# Results for crystals of two elements: basal-plane product of resistivity and mean free path, volume per atom and basal-plane Drude plasma energy

In the table, calculated values of the basal-plane product of resistivity and mean free path, volume per atom and basal-plane Drude plasma energy are given for 7 crystals of two elements. The calculations were performed with VASP 6.6.1 at the PBE level.

```
crystal	basal-plane product of resistivity and mean free path (×10⁻¹⁶ Ω m²)	volume per atom (Å³)	basal-plane Drude plasma energy (eV)
AlIr (CsCl type)	23.19	13.716	4.3
FeMo (P4/nmm)	7.73	13.728	5.3
RuRe5 (P-62m)	8.47	14.725	5.6
TaW2 (P-3m1)	9.00	16.727	7.1
W4Mo (I4/mmm)	8.03	16.091	7.4
LiPt (WC type)	7.26	13.920	8.0
TaNb (P4/nmm)	4.63	18.191	8.1
```

The largest volume per atom in the table is found for TaNb (18.191 Å³), and the smallest for AlIr (13.716 Å³). A tendency is observed for the volume per atom to be larger where the basal-plane Drude plasma energy is higher. LiPt goes against this: its basal-plane Drude plasma energy is higher than that of TaW2 (8.0 eV against 7.1 eV), yet its volume per atom is smaller (13.920 Å³ against 16.727 Å³). A pair with closely matching basal-plane Drude plasma energies is formed by LiPt (8.0 eV) and TaNb (8.1 eV). Their volumes per atom are nevertheless clearly apart, at 13.920 Å³ and 18.191 Å³.